Calculated surface energy and work function are given for 15 films that contain tungsten. The calculations were done with PBE in the unnamed code.

\begin{tabular}{lrrrr}
\hline
crystal & crystal structure & film & surface energy (J/m²) & work function (eV) \\
\hline
TaWSi2Ge2(100) & C2/m & 8.2 Å & 1.66 & 4.32 \\
Co3W(0001) & P6\_3/mmc & 8.2 Å & 2.74 & 5.09 \\
TaW2N3(11-20) & P-6m2 & 7.3 Å & 1.94 & 4.47 \\
Al5W(10-10) & P6\_322 & 4.3 Å & 1.92 & 4.49 \\
ZrWSi2(010) & Pmc2\_1 & 10.0 Å & 1.94 & 3.48 \\
TiWO4(100) & P-42\_1m & 9.6 Å & 0.76 & 5.01 \\
TaW3(0001) & R-3m & 5.6 Å & 3.44 & 4.02 \\
Tl2WCl6(110) & Fm-3m & 10.7 Å & 0.06 & 4.64 \\
RuWO4(100) & Cmmm & 6.8 Å & 1.06 & 5.63 \\
Pt3W(100) & I4/mmm & 7.8 Å & 2.22 & 5.37 \\
W2MoSi4Ge2(010) & Imm2 & 19.6 Å & 2.16 & 4.83 \\
TaWMo2(010) & Cmm2 & 11.4 Å & 2.83 & 4.61 \\
VW2N3(010) & Amm2 & 8.5 Å & 2.07 & 4.41 \\
W3Si4Ge2(100) & C2/m & 4.0 Å & 1.96 & 4.51 \\
WSi2(0001) & P6\_422 & 8.9 Å & 1.93 & 4.27 \\
\hline
\end{tabular}

For these crystals, the surface energy cannot be told from the work function. No clear relation is found.